For 13 crystals of space group C2/m, the table lists formation energy and volume per atom. These are calculated values, obtained with PBEsol in VASP. Unlike the other values, the mean atomic mass does not depend on the calculations, only on the formula.

```
crystal	formation energy (eV/atom)	mean atomic mass (u)	volume per atom (Å³)
Cu2P2Se7	0.0987	67.4	22.96
MgAl4	0.0145	26.4	17.26
Ir6Ru	-0.0185	179.2	13.97
Mg2Zn	-0.0236	38.0	19.24
Sb2As2Te3Se3	-0.0816	101.3	27.77
AuPd3Sn4	-0.4668	123.9	20.31
SrCaAu4As4	-0.4924	121.5	21.20
NbVSi4	-0.5217	42.7	13.55
Bi4AsIO4	-0.9378	110.2	19.52
Ta2Nb4N3	-1.0958	86.2	13.16
Ti2VCN2	-1.4196	31.1	9.19
Zr2Ti3N5	-1.8979	39.6	10.40
ZrHf2NbO8	-3.3038	55.8	12.29
```

The formation energy is highest for Cu2P2Se7, at 0.0987 eV/atom, and lowest for ZrHf2NbO8, at -3.3038 eV/atom. On the whole, crystals with a higher formation energy also have a larger volume per atom, though not without exceptions.

There are exceptions, such as MgAl4 compared with SrCaAu4As4. The formation energy is higher for MgAl4, at 0.0145 eV/atom rather than -0.4924 eV/atom, and yet the volume per atom is smaller, at 17.26 Å³ rather than 21.20 Å³. Comparing Ir6Ru with AuPd3Sn4 turns up another exception. The formation energy of Ir6Ru is higher at -0.0185 eV/atom, against -0.4668 eV/atom for AuPd3Sn4, whereas its volume per atom is smaller, at 13.97 Å³ against 20.31 Å³. The 3 crystals that contain niobium have a mean formation energy of -1.6404 eV/atom, compared with -0.5225 eV/atom for the rest.